**Distance to the site's neighbours and substitution energy of point defects in crystals that contain germanium**

Using VASP with PBEsol, I calculated the distance to the site's neighbours and substitution energy of 14 point defects in crystals that contain germanium, as listed below.

```
crystal   crystal structure                      defect  mean distance to neighbours (Å)  substitution energy (eV)
GeSnO4                 Cmmm   N-doped, cell of 24 atoms                             2.02                      4.31
Ti4Si3Ge               Fmmm  Al-doped, cell of 32 atoms                             2.73                      0.09
GeSnTe2                 R3m   C-doped, cell of 32 atoms                             2.87                      4.42
GeSiC2                P-4m2   N-doped, cell of 32 atoms                             1.93                     -0.48
SiGe3                P6_3mc  Ga-doped, cell of 32 atoms                             2.42                      0.12
Si3Ge                Pmc2_1  In-doped, cell of 32 atoms                             2.54                      1.14
GeO2               P4_2/mnm  Sb-doped, cell of 24 atoms                             2.02                      2.35
LaCo2Ge2             I4/mmm  Gd-doped, cell of 25 atoms                             3.18                     -0.11
Si7Ge                  R-3m  Mg-doped, cell of 32 atoms                             2.69                      0.18
Si2Ge                    Cm  As-doped, cell of 24 atoms                             2.46                      0.41
SiGe                   R-3m  Sn-doped, cell of 32 atoms                             2.55                      0.46
Si3Ge3N8                 R3  Se-doped, cell of 28 atoms                             2.30                      4.63
Si5GeN8                  Pm   S-doped, cell of 28 atoms                             2.18                      4.84
Si3GeO8                P2/m  Al-doped, cell of 48 atoms                             1.87                      0.87
```

In this table the substitution energy and the distance to the site's neighbours showed no clear relation. Gd-doped LaCo2Ge2 had the largest distance to the site's neighbours in the table (3.18 Å), and Al-doped Si3GeO8 had the smallest distance to the site's neighbours (1.87 Å).

For the defect energies, the defects were neutral and atoms were exchanged with the pure elements.